# Results for crystals of space group Pm: bulk modulus, longitudinal speed of sound, effective electron mass and band gap

The following table summarises the bulk modulus, longitudinal speed of sound, effective electron mass and band gap obtained so far for 14 crystals of space group Pm. Every value comes from a calculation with PBE, run in VASP.

```json
[
  {"crystal": "Al2In2SbAs2P", "bulk modulus (GPa)": 54.97, "longitudinal speed of sound (km/s)": 4.62, "electron mass (mₑ)": 0.045, "band gap (eV)": 0.31},
  {"crystal": "Cs3KAg2Bi2", "bulk modulus (GPa)": 12.38, "longitudinal speed of sound (km/s)": 1.93, "electron mass (mₑ)": 0.182, "band gap (eV)": 0.71},
  {"crystal": "Al3BP2N2", "bulk modulus (GPa)": 135.74, "longitudinal speed of sound (km/s)": 9.03, "electron mass (mₑ)": 0.369, "band gap (eV)": 0.61},
  {"crystal": "MgZnCdHgSe4", "bulk modulus (GPa)": 46.51, "longitudinal speed of sound (km/s)": 3.59, "electron mass (mₑ)": 0.071, "band gap (eV)": 0.53},
  {"crystal": "Cs3KAg2As2", "bulk modulus (GPa)": 15.36, "longitudinal speed of sound (km/s)": 2.26, "electron mass (mₑ)": 0.283, "band gap (eV)": 0.90},
  {"crystal": "YGaH2O4", "bulk modulus (GPa)": 115.29, "longitudinal speed of sound (km/s)": 6.03, "electron mass (mₑ)": 0.388, "band gap (eV)": 3.14},
  {"crystal": "Zn3CdSe2S2", "bulk modulus (GPa)": 57.79, "longitudinal speed of sound (km/s)": 4.38, "electron mass (mₑ)": 0.113, "band gap (eV)": 0.84},
  {"crystal": "SrPbS2O6", "bulk modulus (GPa)": 51.39, "longitudinal speed of sound (km/s)": 4.06, "electron mass (mₑ)": 1.155, "band gap (eV)": 3.66},
  {"crystal": "Cs3KAg2Sb2", "bulk modulus (GPa)": 13.80, "longitudinal speed of sound (km/s)": 2.18, "electron mass (mₑ)": 0.275, "band gap (eV)": 1.08},
  {"crystal": "Al3GaP2N2", "bulk modulus (GPa)": 119.53, "longitudinal speed of sound (km/s)": 7.96, "electron mass (mₑ)": 0.230, "band gap (eV)": 0.64},
  {"crystal": "TaSbO5", "bulk modulus (GPa)": 177.33, "longitudinal speed of sound (km/s)": 6.40, "electron mass (mₑ)": 0.464, "band gap (eV)": 1.04},
  {"crystal": "Ga4TeSeS2", "bulk modulus (GPa)": 32.39, "longitudinal speed of sound (km/s)": 3.54, "electron mass (mₑ)": 0.299, "band gap (eV)": 1.01},
  {"crystal": "Si3Ge2SnN8", "bulk modulus (GPa)": 153.72, "longitudinal speed of sound (km/s)": 7.63, "electron mass (mₑ)": 0.355, "band gap (eV)": 2.35},
  {"crystal": "CsK3Ag2Bi2", "bulk modulus (GPa)": 14.05, "longitudinal speed of sound (km/s)": 2.18, "electron mass (mₑ)": 0.167, "band gap (eV)": 0.65}
]
```

Looking across the table, the longitudinal speed of sound and the bulk modulus mostly move together, so that a higher longitudinal speed of sound usually comes with a higher bulk modulus. The comparison between Al3BP2N2 and TaSbO5 runs the other way. Although the longitudinal speed of sound of Al3BP2N2 is higher, at 9.03 km/s against 6.40 km/s, its bulk modulus is lower, at 135.74 GPa against 177.33 GPa. The 3 crystals that contain nitrogen have a mean longitudinal speed of sound of 8.21 km/s, against 3.74 km/s for the remaining ones. Of all the entries, Al3BP2N2 shows the highest longitudinal speed of sound, namely 9.03 km/s, and Cs3KAg2Bi2 the lowest, namely 1.93 km/s.